Point defects in crystals that contain selenium: change in volume per atom and density of states near the Fermi level

Listed below are 10 point defects in crystals that contain selenium, each with its change in volume per atom and density of states near the Fermi level, all calculated with PBE+D3(BJ) as implemented in the unnamed plane-wave code.

| crystal | crystal structure | defect | change in volume (%) | DOS within 0.4 eV of the Fermi level (states/eV per atom) |
|---|---|---|---|---|
| NbWSe2S2 | P-6m2 | P-doped, cell of 24 atoms | −0.7 | 0.471 |
| Pt3SnSe6S2 | P3m1 | P-doped, cell of 48 atoms | −0.6 | 0.207 |
| NbMoSe4 | Pmma | As-doped, cell of 24 atoms | −0.6 | 0.538 |
| TaWSe2S2 | P3m1 | 12.5% As | −0.6 | 0.385 |
| TaSnSe4 | P-3m1 | 6.25% As | −0.6 | 0.312 |
| AuSe | C2/m | Hg-doped, cell of 32 atoms | −0.4 | 0.233 |
| VWSe2S2 | P3m1 | 12.5% As | −0.1 | 0.428 |
| Pt5Se8S2 | P-3m1 | 3.12% Sb | 0.6 | 0.248 |
| Pt2Se3S | P3m1 | Br-doped, cell of 24 atoms | 1.8 | 0.285 |
| Pt3Se4S2 | P3m1 | 25% Br | 4.3 | 0.437 |

The change in volume per atom is largest for Pt3Se4S2 with 25% Br, at 4.3 %, and smallest for P-doped NbWSe2S2, at −0.7 %. The table offers no clear connection between the change in volume per atom of a crystal and its density of states near the Fermi level. Of the crystals in the table, 4 contain platinum. Their mean change in volume per atom is 1.5 %, while that of the remaining crystals is −0.5 %.